# Calculated elastic constant C44, Young's modulus, elastic constant C12 and density of crystals that contain tellurium

The table collects PET-OMat-S results from UPET for the elastic constant C44, Young's modulus, elastic constant C12 and density of 9 crystals that contain tellurium.

| crystal | C44 (GPa) | Young's modulus (GPa) | C12 (GPa) | density (g/cm³) |
|---|---|---|---|---|
| La2ZnP2Te (P-6m2) | 0.54 | 16.9 | 33.2 | 4.39 |
| GaMo4Te8 (F-43m) | 42.53 | 99.5 | 35.9 | 7.40 |
| Mg6CdTe4Se3 (R3m) | 11.30 | 35.5 | 28.4 | 3.80 |
| Mg5HgTe4Se2 (P3m1) | 10.62 | 33.3 | 31.1 | 4.22 |
| EuPbTe2 (R-3m) | 31.18 | 49.3 | 19.8 | 7.12 |
| Mg2Hg2TeSe3 (R3m) | 11.40 | 36.1 | 30.6 | 5.53 |
| NiCuTeSe (R3m) | 38.56 | 77.7 | 63.3 | 7.65 |
| Cd4HgTe4Se (R3m) | 12.04 | 36.5 | 25.9 | 5.86 |
| MgZn5Te3Se3 (P3m1) | 16.04 | 52.7 | 34.8 | 4.94 |

A higher density largely goes together with a higher elastic constant C44, though not for every pair of crystals. Compared with Mg6CdTe4Se3, La2ZnP2Te has a higher density (4.39 g/cm³ against 3.80 g/cm³) but a lower elastic constant C44 (0.54 GPa against 11.30 GPa), contrary to the trend. The density ranges from 3.80 g/cm³ for Mg6CdTe4Se3 to 7.65 g/cm³ for NiCuTeSe. Crystals that contain magnesium, 4 in number, reach a mean density of 4.62 g/cm³, while the others reach 6.48 g/cm³.